Survey of maximum atomic spin moment and formation energy across crystals that contain bromine

The table below lists the maximum atomic spin moment and formation energy of 10 crystals that contain bromine, calculated with PBEsol in VASP 6.6.1. Unlike the other columns, the mean atomic mass is not a result of the calculations but is obtained from the formula of each crystal.

```
crystal,max. spin moment of an atom (μB),formation energy (eV/atom),mean atomic mass (u)
MgCrPBr (Pmm2),3.531,-0.2845,46.8
Cs2OsBr3Cl3 (Fmm2),1.408,-1.1760,89.1
InNiBr3 (Pnma),1.300,-0.5772,82.6
Cu2Br3 (R-3c),0.173,-0.3787,73.4
CrInBr3 (P2_1/c),3.629,-0.7069,81.3
BaFe2P2Br2 (C2/m),1.349,-0.5642,67.3
Sr2Fe4P3Br3 (Amm2),2.289,-0.6114,60.9
Tl2OsBr3Cl3 (Fmm2),1.349,-0.6733,105.0
RbCuBr3 (Pbcn),0.324,-1.0028,77.7
CaTiAsBr (Pmm2),1.374,-0.8369,60.7
```

The data do not indicate a systematic dependence of the maximum atomic spin moment on the mean atomic mass. A comparison of InNiBr3 and CrInBr3 shows that a nearly equal mean atomic mass (82.6 u, 81.3 u) can go with a clearly different maximum atomic spin moment (1.300 μB, 3.629 μB).